## Crystals of space group Pmmm that contain oxygen, transverse speed of sound and lattice parameter a from calculation

The transverse speed of sound and lattice parameter a of 9 crystals of space group Pmmm that contain oxygen were calculated with SevenNet-l3i5 in SevenNet and are tabulated below.

| crystal | transverse speed of sound (km/s) | a (Å) |
|---|---|---|
| Sr5CdO6 | 3.04 | 3.64 |
| Zr3NbO8 | 3.68 | 3.63 |
| Na3InO2 | 2.43 | 3.33 |
| HfTi2WO8 | 3.44 | 3.15 |
| Zr2HfSiO8 | 3.46 | 3.14 |
| TiNbV2O8 | 3.31 | 3.06 |
| HfSiGeSnO8 | 3.88 | 3.01 |
| SiGe2SnO8 | 4.59 | 2.94 |
| HfSiGe2O8 | 4.23 | 2.93 |

- The lattice parameter a broadly runs against the transverse speed of sound: crystals whose transverse speed of sound is higher mostly have a smaller lattice parameter a.
- The tendency does not hold for Zr3NbO8 and TiNbV2O8: the transverse speed of sound of Zr3NbO8 is higher (3.68 km/s against 3.31 km/s), while its lattice parameter a is larger (3.63 Å against 3.06 Å).
- Averaged over the 3 crystals that contain germanium, the transverse speed of sound is 4.23 km/s, compared with 3.23 km/s for the rest.